This brief collects calculated values of volume per atom and density of states at the Fermi level for 7 crystals of space group Pm-3m. All calculations were done with PBE in GPAW.

```
crystal  volume per atom (Å³)  DOS at the Fermi level (states/eV per atom)
Zr3NbC4                12.486                                        0.222
Sc3TlN                 17.817                                        0.478
MnCd3O4                12.994                                        0.115
Sc3GaN                 16.861                                        0.454
ZnCd3O4                12.782                                        0.052
Hf3NbC4                12.247                                        0.207
Sc3AlN                 17.174                                        0.499
```

Of all entries, Hf3NbC4 shows the smallest volume per atom, 12.247 Å³, while Sc3TlN shows the largest, 17.817 Å³. On the whole, the density of states at the Fermi level and the volume per atom rise together: a higher density of states at the Fermi level mostly goes with a larger volume per atom. For Zr3NbC4 and MnCd3O4, the relation is reversed. The density of states at the Fermi level of Zr3NbC4 is higher (0.222 states/eV per atom against 0.115 states/eV per atom), but its volume per atom is smaller (12.486 Å³ against 12.994 Å³).